The table lists lattice parameter a and effective hole mass for 7 crystals of space group F-43m. All values were calculated with SCAN in VASP.

```
crystal      a (Å)  hole mass (mₑ)
CaMgCo4S8   9.9352            5.06
Mg4HfSiO8   8.3300            2.67
Mg4TiSiO8   8.2059            2.18
Mg4SiGeO8   8.1355            2.09
ZrSi4GeN8   8.0757            1.64
LaTiAlPbO6  7.7021            0.91
SrNiWPbO6   7.8860            0.68
```

In this table, a larger lattice parameter a tends to go with a larger effective hole mass. The tendency has exceptions. The tendency does not hold for every pair. For SrNiWPbO6, the lattice parameter a is larger than for LaTiAlPbO6 (7.8860 Å and 7.7021 Å), but the effective hole mass is smaller (0.68 mₑ and 0.91 mₑ). The 4 crystals that contain magnesium have a mean effective hole mass of 3.00 mₑ. The other crystals have a mean effective hole mass of 1.08 mₑ. Of all crystals in the table, CaMgCo4S8 has the largest effective hole mass, with 5.06 mₑ. SrNiWPbO6 has the smallest, with 0.68 mₑ.